**A table of lattice parameter b, formation energy and volume per atom for crystals of space group P2_1 that contain germanium**

The table below lists the lattice parameter b, formation energy and volume per atom of 11 crystals of space group P2_1 that contain germanium, all calculated with r2SCAN in VASP.

```
crystal    b (Å)  formation energy (eV/atom)  volume per atom (Å³)
Ge4SnC      6.26                       0.312                  20.0
RuMoGe2     4.88                      −0.149                  14.8
Co2SiGe     4.48                      −0.257                  11.3
Co4Si3Ge    6.00                      −0.321                  11.7
PtRuSiGe    4.81                      −0.384                  14.1
Ru2SiGe     4.78                      −0.448                  13.7
Pt4Si3Ge    5.98                      −0.633                  15.5
SiGeP2O     5.94                      −0.648                  19.2
LiAgGeS3    6.29                      −0.682                  21.2
KAgGeS3     6.03                      −0.693                  25.3
SiGeSn2O8   4.53                      −2.064                  10.3
```

Crystals with a larger lattice parameter b tend to have a larger volume per atom as well, although the trend is not strict. Co4Si3Ge and RuMoGe2 are an example that does not fit. Although the lattice parameter b of Co4Si3Ge is larger (6.00 Å, versus 4.88 Å for RuMoGe2), its volume per atom is smaller (11.7 Å³, versus 14.8 Å³).

Co4Si3Ge and SiGeP2O have nearly the same lattice parameter b, 6.00 Å and 5.94 Å, but clearly different values of volume per atom: 11.7 Å³ and 19.2 Å³. Averaged over the 3 crystals that contain ruthenium, the lattice parameter b is 4.82 Å. For the remaining crystals the average is 5.69 Å. The lattice parameter b ranges from 4.48 Å for Co2SiGe up to 6.29 Å for LiAgGeS3.